## Maximum zone-centre phonon frequency without LO shift, minimum optical phonon frequency and volume per atom computed for crystals of space group Imm2

Below are calculated values of the maximum zone-centre phonon frequency without LO shift, minimum optical phonon frequency and volume per atom for 7 crystals of space group Imm2, obtained with SevenNet-0 in SevenNet.

```
crystal	max. phonon at Γ, no LO shift (cm⁻¹)	min. optical phonon at Γ (cm⁻¹)	volume per atom (Å³)
SrCaCdPt2	160.51	58.64	24.266
SiGe5	306.42	70.16	22.990
SrSc2HfO6	671.14	-97.82	12.943
GaInCu2O4	712.41	32.53	12.836
SrTi2PbO6	783.61	-41.45	12.661
SrHfAl2O6	761.88	-181.82	10.533
HfTiMoN3	473.34	-99.75	10.466
```

Across the table, the volume per atom ranges from 10.466 Å³ for HfTiMoN3 to 24.266 Å³ for SrCaCdPt2. As a rule, though not in every case, the crystals with a larger volume per atom are also those with a higher minimum optical phonon frequency.

SrCaCdPt2 and SiGe5 run against this tendency. Although the volume per atom of SrCaCdPt2 is larger, 24.266 Å³ as against 22.990 Å³, its minimum optical phonon frequency (58.64 cm⁻¹) is lower than that of SiGe5 (70.16 cm⁻¹). SrSc2HfO6 and GaInCu2O4 have nearly the same volume per atom (12.943 Å³ and 12.836 Å³), yet their minimum optical phonon frequency differs clearly, -97.82 cm⁻¹ against 32.53 cm⁻¹. The mean volume per atom is 12.243 Å³ among the 4 crystals that contain oxygen and 19.241 Å³ among those that do not.

The table lists phonon frequencies, where a negative value marks an imaginary mode. Such a mode shows that the structure as given is not stable.